Calculations with BLYP in Quantum ESPRESSO give the lattice parameter a and density listed below for 6 crystals with the Heusler structure. The mean atomic mass follows from the chemical formula alone and is not a result of the calculations.

```
crystal  a (Å)  mean atomic mass (u)  density (g/cm³)
FeRu2Sn   6.34                    94            9.835
Li2TiAl   6.26                    22            2.397
NbAlRu2   6.26                    81            8.715
AlRu2W    6.21                   103           11.477
AlRu2Mo   6.19                    81            9.082
FeRu2Si   6.00                    72            8.781
```

Among these crystals, the lattice parameter a of FeRu2Sn is the largest, at 6.34 Å. That of FeRu2Si is the smallest, at 6.00 Å. Knowing the mean atomic mass of a crystal in this table gives no clear indication of its lattice parameter a.